The following table contains calculated values of the distance to the site's neighbours and density of states near the Fermi level for 8 point defects in crystals that contain nitrogen. The calculations were carried out in the unnamed code with PBEsol.

```
crystal,crystal structure,defect,mean distance to neighbours (Å),DOS within 0.4 eV of the Fermi level (states/eV per atom)
Zr2TiN3,P-3m1,"Hf-doped, cell of 24 atoms",2.2264,0.34
Zr2HfTi2N5,C2/m,16.7% Ta,2.1973,0.38
HfTi3N4,C2/m,12.5% O,2.2316,0.38
Zr2HfTi3N6,Cm,16.7% S,2.4598,0.41
TiTa2CN2,Pm,16.7% B,2.2169,0.41
Nb2N,P-31m,"W-doped, cell of 27 atoms",2.1103,0.45
WN,WC type,3.7% B,2.1942,0.47
MoN,Amm2,"Nb-doped, −3% biaxial strain in the (10-10) plane, cell of 32 atoms",2.1423,0.50
```

A larger distance to the site's neighbours tends to go with a lower density of states near the Fermi level in this table. This does not hold for Zr2HfTi3N6 with 16.7% S and Hf-doped Zr2TiN3. The distance to the site's neighbours of Zr2HfTi3N6 with 16.7% S is larger (2.4598 Å against 2.2264 Å), but its density of states near the Fermi level is higher (0.41 states/eV per atom against 0.34 states/eV per atom). Although the distance to the site's neighbours of Hf-doped Zr2TiN3 (2.2264 Å) is close to that of TiTa2CN2 with 16.7% B (2.2169 Å), their density of states near the Fermi level differs clearly: 0.34 states/eV per atom against 0.41 states/eV per atom. For the 5 crystals that contain titanium, the mean density of states near the Fermi level is 0.38 states/eV per atom. For the remaining crystals it is 0.47 states/eV per atom. The density of states near the Fermi level ranges from 0.34 states/eV per atom for Hf-doped Zr2TiN3 to 0.50 states/eV per atom for Nb-doped MoN.